# Calculated longitudinal speed of sound and shear modulus for crystals that contain titanium

The table below lists the longitudinal speed of sound and shear modulus of 11 crystals that contain titanium. All values were calculated with MACE-MPA-0 in MACE.

```
crystal     structure  longitudinal speed of sound (km/s)  shear modulus (GPa)
TiPtSn2Se8       C2/m                               2.795                13.70
ZrTiPb2O6        Amm2                               3.689                25.22
TiAg3          P4/mmm                               3.783                25.53
SrTi2PbO6        Amm2                               4.596                40.86
TiTaWN3         P-62c                               5.898                78.81
SrTi2PbO6        Cmcm                               6.675                86.27
TiNbSi4          C2/m                               7.689                91.55
HfTi2CrN4        Pmmm                               6.534               101.92
TiVCrN3          P3m1                               8.019               108.48
TiRuMo2N4        P3m1                               7.773               148.03
HfTiC2         P4/nmm                               7.441               189.82
```

The longitudinal speed of sound and the shear modulus tend to go together here. Where the longitudinal speed of sound is higher, the shear modulus is mostly higher as well. TiVCrN3 and HfTiC2 show an exception. The longitudinal speed of sound is higher for TiVCrN3 (8.019 km/s, against 7.441 km/s for HfTiC2), yet the shear modulus of TiVCrN3 is lower: 108.48 GPa against 189.82 GPa. Of the crystals listed, TiVCrN3 has the highest longitudinal speed of sound, at 8.019 km/s, and TiPtSn2Se8 has the lowest longitudinal speed of sound, at 2.795 km/s.